Computed minimum direct gap and formation energy of crystals that contain titanium

We consider 17 crystals that contain titanium. Their minimum direct gap and formation energy were computed in CP2K at the PBE level and are listed below.

```
crystal	structure	minimum direct gap (eV)	formation energy (eV/atom)
TiCoAs	half-Heusler	2.0	-0.8048
Hf2TiO6	P-3m1	2.0	-3.2665
YTi2NbO8	I-4	2.3	-3.0077
ZrTi3O8	C222	2.2	-3.1095
SrCaTi2O6	Amm2	2.5	-3.1321
HfTiO4	P-4m2	2.4	-3.2086
SrZrTiPbO6	Pm	2.9	-2.7880
TiSi3O8	Pmm2	1.6	-2.5995
Sr2TiPbO6	Fm-3m	1.8	-2.3569
TiGeO4	P2_1/c	1.4	-2.2163
Ti2N2O	Cc	1.4	-1.8768
TiNiSi	half-Heusler	1.3	-0.7602
Ti2Sn3O10	Cmmm	1.5	-2.0216
ZrHfTi2Se8	Pm	0.3	-1.1214
La3Ti2N3O4	Immm	1.0	-2.4762
Zr2HfTiS8	P-4m2	0.4	-1.2910
HfTiS4	P-4m2	0.3	-1.1837
```

The formation energy spans a range from -3.2665 eV/atom for Hf2TiO6 to -0.7602 eV/atom for TiNiSi. On the whole, the minimum direct gap is smaller where the formation energy is higher. This is a tendency, not a law. TiCoAs is an exception. Its formation energy is higher than that of La3Ti2N3O4 (-0.8048 eV/atom against -2.4762 eV/atom). Yet its minimum direct gap, 2.0 eV, is larger than that of La3Ti2N3O4, 1.0 eV. SrZrTiPbO6 and Hf2TiO6 also run against the tendency. With -2.7880 eV/atom, the formation energy of SrZrTiPbO6 is higher than the -3.2665 eV/atom of Hf2TiO6. The minimum direct gap of SrZrTiPbO6, at 2.9 eV, is larger than that of Hf2TiO6, at 2.0 eV. Consider the 12 crystals that contain oxygen. Their mean formation energy is -2.6716 eV/atom. The remaining crystals average -1.0322 eV/atom.